Table of maximum zone-centre phonon frequency without LO shift, bulk modulus, volume per atom and Young's modulus for crystals that contain niobium

This table lists maximum zone-centre phonon frequency without LO shift, bulk modulus, volume per atom and Young's modulus for 8 crystals that contain niobium. All values were calculated with PET-OMat-S in UPET 0.3.1.

```
crystal     structure  max. phonon at Γ, no LO shift (cm⁻¹)  bulk modulus (GPa)  volume per atom (Å³)  Young's modulus (GPa)
KNaNbSe2         P3m1                                249.58                23.8                  27.4                     21
NbAl5          P6_322                                346.27               104.8                  16.3                    188
Ti2NbAl5         Pmm2                                349.24               116.3                  16.1                    180
TiNbAl2Co4       Pmm2                                404.05               164.1                  13.0                    177
NbCoB           P-62m                                525.02               249.3                  11.1                    347
Ta3Nb4N7         I4mm                                577.39               297.3                  11.0                    287
Ti2TaNbB8        Pmmm                                834.91               267.0                   8.9                    530
LiNbTeO6           R3                                842.16               112.3                  11.9                    213
```

The bulk modulus ranges from 23.8 GPa for KNaNbSe2 to 297.3 GPa for Ta3Nb4N7. The bulk moduli mostly run against the volumes per atom. A crystal with a larger volume per atom usually has a lower bulk modulus. Ti2NbAl5 and LiNbTeO6 are one exception to this. The volume per atom of Ti2NbAl5 is larger (16.1 Å³ against 11.9 Å³). Its bulk modulus is higher (116.3 GPa against 112.3 GPa).